Maximum atomic spin moment and defect formation energy, calculated for phosphorus vacancies

The table lists the maximum atomic spin moment and defect formation energy of 14 phosphorus vacancies, calculated with PBEsol in VASP.

<table>
<tr><th>crystal</th><th>crystal structure</th><th>defect</th><th>max. spin moment of an atom (μB)</th><th>defect formation energy (eV)</th></tr>
<tr><td>Al2AsP</td><td>R3m</td><td>P vacancy, +1.2% biaxial strain in the (0001) plane, cell of 27 atoms</td><td>0.047</td><td>4.22</td></tr>
<tr><td>Al4SbAs2P</td><td>Pmm2</td><td>P vacancy, cell of 31 atoms</td><td>0.067</td><td>3.87</td></tr>
<tr><td>AlB3P4</td><td>P-4m2</td><td>P vacancy (next to 2 B), cell of 31 atoms</td><td>0.067</td><td>2.81</td></tr>
<tr><td>Ga2AsP</td><td>R3m</td><td>P vacancy, cell of 27 atoms</td><td>0.071</td><td>3.47</td></tr>
<tr><td>GaBP2</td><td>R3m</td><td>P vacancy (next to 3 B and 1 Ga), cell of 27 atoms</td><td>0.084</td><td>3.52</td></tr>
<tr><td>Al2PN</td><td>P3m1</td><td>P vacancy, −2% biaxial strain in the (0001) plane, cell of 35 atoms</td><td>0.110</td><td>0.63</td></tr>
<tr><td>GaAlP2</td><td>P3m1</td><td>P vacancy (next to 3 Al and 1 Ga), cell of 35 atoms</td><td>0.137</td><td>3.86</td></tr>
<tr><td>Al2Ga3AsP4</td><td>Cm</td><td>P vacancy (site 3 of 4), cell of 29 atoms</td><td>0.138</td><td>3.97</td></tr>
<tr><td>AlGaPN</td><td>R3m</td><td>P vacancy, cell of 27 atoms</td><td>0.175</td><td>1.35</td></tr>
<tr><td>Sr3P2O8</td><td>R-3m</td><td>P vacancy, cell of 51 atoms</td><td>0.215</td><td>12.99</td></tr>
<tr><td>Cs3P2Cl9</td><td>P-3m1</td><td>P vacancy, cell of 27 atoms</td><td>0.230</td><td>3.06</td></tr>
<tr><td>B2PN</td><td>R3m</td><td>P vacancy, cell of 51 atoms</td><td>0.343</td><td>2.02</td></tr>
<tr><td>MnNiP</td><td>P-62m</td><td>P vacancy (next to 3 Mn and 6 Ni), cell of 26 atoms</td><td>3.125</td><td>2.70</td></tr>
<tr><td>FePO3</td><td>R3m</td><td>P vacancy, cell of 39 atoms</td><td>3.765</td><td>4.14</td></tr>
</table>

The data show no evident relation between the maximum atomic spin moment and the defect formation energy. The 3 crystals that contain nitrogen have a mean defect formation energy of 1.33 eV, against 4.42 eV for the others. All defects are neutral. Their energies refer to atoms exchanged with the pure elements.